**Computed maximum shift of a host atom, outward shift of the neighbours, density of states near the Fermi level and defect formation energy for point defects in crystals that contain zirconium**

The table gives the maximum shift of a host atom, outward shift of the neighbours, density of states near the Fermi level and defect formation energy of 8 point defects in crystals that contain zirconium, all of which I computed at the PBEsol level using the unnamed plane-wave code.

```
crystal      crystal structure                                             defect  max. shift of a host atom (Å)  mean outward shift of neighbours (Å)  DOS within 0.4 eV of the Fermi level (states/eV per atom)  defect formation energy (eV)
ZrV2               cubic Laves                 Zr-on-V antisite, cell of 24 atoms                          0.140                                  0.14                                                      1.646                         0.444
Zr6Al2Fe                 P-62m                Fe-on-Al antisite, cell of 27 atoms                          0.289                                 −0.08                                                      1.105                         1.135
Zr3C2                     R-3c                       Zr vacancy, cell of 29 atoms                          0.207                                  0.16                                                      0.611                         4.276
LiMg14Zr                  Amm2         Mg vacancy (site 2 of 7), cell of 31 atoms                          0.069                                 −0.03                                                      0.497                         0.943
ZrPtGe2                 Pmn2_1                       Pt vacancy, cell of 31 atoms                          0.221                                 −0.12                                                      0.383                         1.705
Zr2PtIr3Si4              P-4m2  Pt-on-Ir antisite (5-fold site), cell of 30 atoms                          0.049                                  0.02                                                      0.373                        −0.155
ZrAl3                   I4/mmm                Al-on-Zr antisite, cell of 40 atoms                          0.070                                 −0.02                                                      0.320                         0.824
ZrTiSi4                   Amm2         Si vacancy (site 1 of 4), cell of 29 atoms                          0.294                                 −0.06                                                      0.303                         1.455
```

I find the highest defect formation energy for the Zr vacancy in Zr3C2 and the lowest for the Pt-on-Ir antisite in Zr2PtIr3Si4, at 4.276 eV and −0.155 eV respectively. In general, the defect formation energy is higher where the maximum shift of a host atom is larger, although the trend is not strict. An exception is found for the Zr-on-V antisite in ZrV2 and the Mg vacancy in LiMg14Zr: the maximum shift of a host atom of the Zr-on-V antisite in ZrV2 is larger (0.140 Å against 0.069 Å), yet its defect formation energy is lower (0.444 eV against 0.943 eV).

Defect energies are given for neutral defects, with atoms exchanged with the pure elements.